Calculated mean nearest-neighbour distance, minimum direct gap and density for crystals of two elements

Below are the mean nearest-neighbour distance, minimum direct gap and density of 11 crystals of two elements. They were calculated with SIESTA 5.4.2, using PBE. Unlike the other columns, the mean atomic mass was obtained from the formula alone.

```
crystal,structure,mean nearest-neighbour distance (Å),minimum direct gap (eV),density (g/cm³),mean atomic mass (u)
PtS,P4_2/mmc,2.337,0.20,9.889,114
Ba3P4,Fdd2,2.685,0.50,4.131,77
Cs2S3,Cmc2_1,2.651,1.39,3.442,72
Sc2S3,C2/m,2.566,1.52,2.881,37
SbF3,Fm-3m,2.477,3.31,6.345,45
MgH2,Pa-3,1.972,3.50,1.561,9
HfO2,P4_2/mnm,2.100,3.83,9.121,70
GaF3,R-3c,1.933,4.50,4.339,32
HfO2,I4_1/amd,2.073,4.58,8.132,70
MgH2,Imma,1.857,4.67,0.851,9
LiF,wurtzite,1.903,7.39,2.033,13
```

LiF had the largest minimum direct gap in the table (7.39 eV), and PtS had the smallest minimum direct gap (0.20 eV). As a tendency, the mean nearest-neighbour distance was smaller for crystals with a larger minimum direct gap. One exception was Cs2S3: its minimum direct gap was larger than that of PtS (1.39 eV against 0.20 eV), yet its mean nearest-neighbour distance was larger (2.651 Å against 2.337 Å). The 3 crystals that contain sulfur had a mean minimum direct gap of 1.04 eV, the others one of 4.04 eV.